### Band gaps for a set of crystals that contain gallium

We report calculated band gaps for 15 crystals that contain gallium. Calculations used r2SCAN in GPAW. Structural relaxation was performed with PBE+D3(BJ) before the property calculations. Unlike the other columns, the mean atomic mass follows from the chemical formula rather than from calculation.

```
crystal      structure  band gap (eV)  mean atomic mass (u)
Ga2SeS2          P-3m1          0.000                    57
Ga2In2TeSe3       P3m1          0.229                    92
Ga3InTeSe3        P3m1          0.240                    86
Ga3InTe2Se2       P3m1          0.279                    92
GaBPN            P-6m2          0.441                    31
Ga4TeSeS2         P3m1          0.470                    69
LaGaTe3           P3m1          0.502                   118
YGaSe3            P3m1          0.675                    79
GaCuBr2Cl2          Cm          0.842                    61
Ga2TeSe             Cm          0.994                    87
Ga4Se3S           P3m1          1.450                    68
Ga4SeS3           P3m1          1.715                    57
GaSBr             Pmmn          1.766                    61
GaS                R3m          1.807                    51
GaAuBr4           C2/m          1.938                    98
```

The largest band gap is found for GaAuBr4, the smallest band gap for Ga2SeS2. Mean atomic mass varies independently of band gap across the listed crystals, as far as the table shows.